Log entry: orbital moment of the most magnetic element and net spin moment per atom of crystals that contain iron

The numbers in this table are calculated, not measured: orbital moment of the most magnetic element and net spin moment per atom for 15 crystals that contain iron, from PBEsol runs in GPAW 26.7.0.

<table>
<tr><th>crystal</th><th>structure</th><th>orbital moment of the most magnetic element (μB)</th><th>net moment per atom (μB)</th></tr>
<tr><td>Ti2MnAl2FePt2</td><td>P-4m2</td><td>-0.0104</td><td>0.12</td></tr>
<tr><td>Mn3FeIr12</td><td>Im-3m</td><td>0.1258</td><td>0.50</td></tr>
<tr><td>MnFeIr6</td><td>P4/mmm</td><td>0.1303</td><td>0.52</td></tr>
<tr><td>NbFe3</td><td>Cu3Au type</td><td>0.0497</td><td>0.71</td></tr>
<tr><td>TaNbFe6</td><td>P4/mmm</td><td>0.0532</td><td>0.73</td></tr>
<tr><td>FeCoPdPt</td><td>Pmmm</td><td>0.0825</td><td>1.38</td></tr>
<tr><td>AlFe3</td><td>Fm-3m</td><td>0.0670</td><td>1.46</td></tr>
<tr><td>GaFe3</td><td>P6_3/mmc</td><td>0.0633</td><td>1.57</td></tr>
<tr><td>FeCo2Pt</td><td>P4/mmm</td><td>0.0725</td><td>1.60</td></tr>
<tr><td>Fe3Sn</td><td>P6_3/mmc</td><td>0.0701</td><td>1.64</td></tr>
<tr><td>Mn2Fe3Co</td><td>P-3m1</td><td>0.0530</td><td>1.73</td></tr>
<tr><td>GaFe3Co4</td><td>P4/mmm</td><td>0.0676</td><td>1.78</td></tr>
<tr><td>Fe2CoPt</td><td>I4/mmm</td><td>0.0772</td><td>1.81</td></tr>
<tr><td>MnFe3Co2</td><td>P-3m1</td><td>0.0623</td><td>2.07</td></tr>
<tr><td>FeCo</td><td>CsCl type</td><td>0.0708</td><td>2.25</td></tr>
</table>

MnFeIr6 comes out with the highest orbital moment of the most magnetic element, 0.1303 μB. The lowest orbital moment of the most magnetic element belongs to Ti2MnAl2FePt2, at -0.0104 μB. There is no obvious pattern linking orbital moment of the most magnetic element to net spin moment per atom among these crystals.